The table lists the change in volume per atom and distance to the site's neighbours of 13 point defects in crystals that contain oxygen, all calculated with PBE in VASP.

| crystal | crystal structure | defect | change in volume (%) | mean distance to neighbours (Å) |
|---|---|---|---|---|
| VBi2AsO8 | I-4 | Si-doped, cell of 24 atoms | 2.492 | 2.3972 |
| CrAgO2 | R-3m | Hg-doped, cell of 28 atoms | 1.361 | 2.3914 |
| Mg2ZnCdO4 | R3m | In-doped, cell of 32 atoms | 0.934 | 2.3039 |
| SnO2 | rutile | 6.25% F | 2.938 | 2.2706 |
| MgZnAl4O8 | Cm | Sn-doped, cell of 28 atoms | 4.717 | 2.2312 |
| Cu2SeO | P-4m2 | 25% F | 2.269 | 2.1222 |
| NiO | rock salt | Cr-doped, cell of 32 atoms | 0.774 | 2.0379 |
| MgZn3Cd2O6 | P3m1 | Cu-doped, cell of 36 atoms | -0.123 | 2.0268 |
| MnNi6O8 | Fm-3m | 6.25% N | -2.196 | 1.9898 |
| LaYTa2O8 | P2 | N-doped, cell of 24 atoms | 0.731 | 1.9607 |
| ZnCdSn2O6 | R3 | Al-doped, cell of 40 atoms | -0.954 | 1.9483 |
| Li2CuW2O8 | P-1 | 6.25% N | -0.123 | 1.9471 |
| CsLiTeO4 | I-4 | V-doped, cell of 28 atoms | -0.796 | 1.7255 |

The distance to the site's neighbours and the change in volume per atom largely go together: a larger distance to the site's neighbours usually comes with a larger change in volume per atom. Hg-doped CrAgO2 and Sn-doped MgZnAl4O8 provide a counterexample. The distance to the site's neighbours of Hg-doped CrAgO2 is larger (2.3914 Å against 2.2312 Å), but the change in volume per atom of Hg-doped CrAgO2 is smaller (1.361 % against 4.717 %). The largest distance to the site's neighbours belongs to Si-doped VBi2AsO8 (2.3972 Å) and the smallest to V-doped CsLiTeO4 (1.7255 Å).